This section treats 19 crystals that contain rhodium. The table gives their density and volume per atom, each computed with PBEsol in the unnamed plane-wave code.

```
crystal     structure  density (g/cm³)  volume per atom (Å³)
NaRhO2           R-3m             6.13                  10.7
Cr3Rh           Pm-3n             8.99                  12.0
CoRh             R-3m            11.04                  12.2
NbV5CoRh         Pmm2             7.97                  13.3
VRh8           I4/mmm            12.04                  13.4
RhSi             Pnma             8.06                  13.5
TiAlRhRu         P4mm             8.43                  13.7
GaRh5P         P4/mmm            10.62                  13.7
ErRh3C          Pm-3m            11.66                  13.9
Ni3Ag4Rh          R3m            10.56                  14.0
YRh3C           Pm-3m             9.71                  14.0
Pt3Rh5         I4/mmm            16.23                  14.1
Sr4RhSbO8        C2/m             5.92                  14.1
RhGe             Pnma             9.84                  14.8
RhS2             Pa-3             6.11                  15.1
Al10Ni3Rh2     P4/mmm             4.63                  15.6
Nb6CoRh         P-4m2             9.19                  16.3
YRh2Ge2        I4/mmm             8.56                  17.1
RhSn        NiAs type             9.81                  18.8
```

For the density, Pt3Rh5 marks the upper end of the table at 16.23 g/cm³, and Al10Ni3Rh2 marks the lower end at 4.63 g/cm³. The density does not follow the volume per atom in any evident way here. The density of a crystal equals the mean atomic mass divided by the volume per atom. With the mass in u and the volume in Å³, multiplying the quotient by 1.6605 gives the density in g/cm³. The volume per atom hardly separates YRh3C from Pt3Rh5 (14.0 Å³ against 14.1 Å³), but the density does: 9.71 g/cm³ for YRh3C, 16.23 g/cm³ for Pt3Rh5.